Values of longitudinal speed of sound, Debye temperature and maximum zone-centre phonon frequency without LO shift for 7 crystals that contain indium. They were calculated in MACE with MACE-MPA-0.

| crystal | structure | longitudinal speed of sound (km/s) | elastic Debye temperature (K) | max. phonon at Γ, no LO shift (cm⁻¹) |
|---|---|---|---|---|
| InBAsP | Pm | 4.52 | 266.29 | 438.1 |
| In2Cd2O5 | P6_3/mmc | 4.84 | 270.85 | 546.3 |
| Al2In3P5 | Imm2 | 5.88 | 356.84 | 414.0 |
| YAlInN3 | P3m1 | 6.41 | 479.49 | 567.7 |
| V3InN4 | Pm-3m | 6.82 | 479.18 | 552.3 |
| ScAl2InN4 | I-4 | 7.45 | 558.16 | 659.4 |
| YSc3InN5 | Imm2 | 7.97 | 682.36 | 605.0 |

For maximum zone-centre phonon frequency without LO shift, the top value is 659.4 cm⁻¹, for ScAl2InN4. The bottom value is 414.0 cm⁻¹, for Al2In3P5. There is a tendency here. Crystals with a higher maximum zone-centre phonon frequency without LO shift usually have a higher Debye temperature. An example that breaks the trend is InBAsP, whose maximum zone-centre phonon frequency without LO shift of 438.1 cm⁻¹ is higher than the 414.0 cm⁻¹ of Al2In3P5, but whose Debye temperature of 266.29 K is lower than the 356.84 K of Al2In3P5. Mean maximum zone-centre phonon frequency without LO shift: 596.1 cm⁻¹ for the 4 crystals that contain nitrogen, 466.1 cm⁻¹ for the rest.